I ran PET-MAD-S 1.6 calculations in UPET for 16 crystals of space group R3m, and the table gives the resulting mean nearest-neighbour distance and formation energy.

```json
[
  {"crystal": "Sb2CS", "mean nearest-neighbour distance (Å)": 2.2717, "formation energy (eV/atom)": 0.73},
  {"crystal": "YGa2InN4", "mean nearest-neighbour distance (Å)": 2.2300, "formation energy (eV/atom)": -0.49},
  {"crystal": "Cd2Hg5Te7", "mean nearest-neighbour distance (Å)": 2.8411, "formation energy (eV/atom)": -0.32},
  {"crystal": "Li4CuAgBi2", "mean nearest-neighbour distance (Å)": 2.8314, "formation energy (eV/atom)": -0.36},
  {"crystal": "Cu5SeS4", "mean nearest-neighbour distance (Å)": 2.2411, "formation energy (eV/atom)": -0.28},
  {"crystal": "Mg2AsCl", "mean nearest-neighbour distance (Å)": 2.5168, "formation energy (eV/atom)": -1.03},
  {"crystal": "CdSiAs2", "mean nearest-neighbour distance (Å)": 2.4064, "formation energy (eV/atom)": -0.03},
  {"crystal": "ZrHf2CN", "mean nearest-neighbour distance (Å)": 2.2406, "formation energy (eV/atom)": -1.21},
  {"crystal": "Zr2TaNb2N5", "mean nearest-neighbour distance (Å)": 2.2163, "formation energy (eV/atom)": -1.46},
  {"crystal": "BaSbH", "mean nearest-neighbour distance (Å)": 2.1599, "formation energy (eV/atom)": -0.77},
  {"crystal": "CdSnP2", "mean nearest-neighbour distance (Å)": 2.5062, "formation energy (eV/atom)": -0.11},
  {"crystal": "Be3Cd4Te6Se", "mean nearest-neighbour distance (Å)": 2.5684, "formation energy (eV/atom)": -0.49},
  {"crystal": "LiBiTe2", "mean nearest-neighbour distance (Å)": 2.8357, "formation energy (eV/atom)": -0.45},
  {"crystal": "SiGe4SnN8", "mean nearest-neighbour distance (Å)": 1.8982, "formation energy (eV/atom)": -0.13},
  {"crystal": "Mg2Zn3SeS4", "mean nearest-neighbour distance (Å)": 2.3676, "formation energy (eV/atom)": -1.24},
  {"crystal": "Al3Ga4As4P3", "mean nearest-neighbour distance (Å)": 2.3994, "formation energy (eV/atom)": -0.55}
]
```

Sb2CS had the highest formation energy in the table (0.73 eV/atom), and Zr2TaNb2N5 had the lowest formation energy (-1.46 eV/atom). There was no clear trend between the mean nearest-neighbour distance and the formation energy in this set. Cu5SeS4 and ZrHf2CN had nearly the same mean nearest-neighbour distance (2.2411 Å and 2.2406 Å) but clearly different formation energy: -0.28 eV/atom against -1.21 eV/atom.

Some of these crystals exist only on paper, and calculations like these did not tell whether all of them can be made.